None of the numbers below were measured. The effective hole mass and band gap of these 10 crystals that contain lead were calculated with r2SCAN in VASP. For the geometry, an earlier relaxation with rev-vdW-DF2 was used. One property here is not a result of the calculations at all: the mean atomic mass follows from the formula alone.

```
crystal,structure,mean atomic mass (u),hole mass (mₑ),band gap (eV)
SnPbO2,Cmc2_1,89,1.299,1.76
MgPbO2,P4/nmm,66,1.093,2.26
MgPbI4,R-3m,123,0.954,1.80
PbTiO3,P4mm,61,0.505,2.08
Sc4PbTe7,P-3m1,107,0.443,0.66
PbSnS2,R3m,98,0.422,1.00
BePbSeS,P6_3mc,82,0.367,0.53
PbS,Cmcm,120,0.226,1.40
Sn2Pb2Te3Se,Pm,139,0.223,0.56
PbTe,Cmcm,167,0.179,0.89
```

No crystal in the table exceeds the effective hole mass of SnPbO2, at 1.299 mₑ, and none falls below that of PbTe, at 0.179 mₑ. Crystals with a larger effective hole mass tend to have a larger band gap as well, though not in every case.

Sc4PbTe7 and PbS go against this trend. Sc4PbTe7 has the larger effective hole mass (0.443 mₑ against 0.226 mₑ), yet its band gap is smaller, at 0.66 eV against 1.40 eV. With 0.226 mₑ and 0.223 mₑ, PbS and Sn2Pb2Te3Se are almost twins in effective hole mass. Their band gap is another matter: 1.40 eV for PbS, 0.56 eV for Sn2Pb2Te3Se.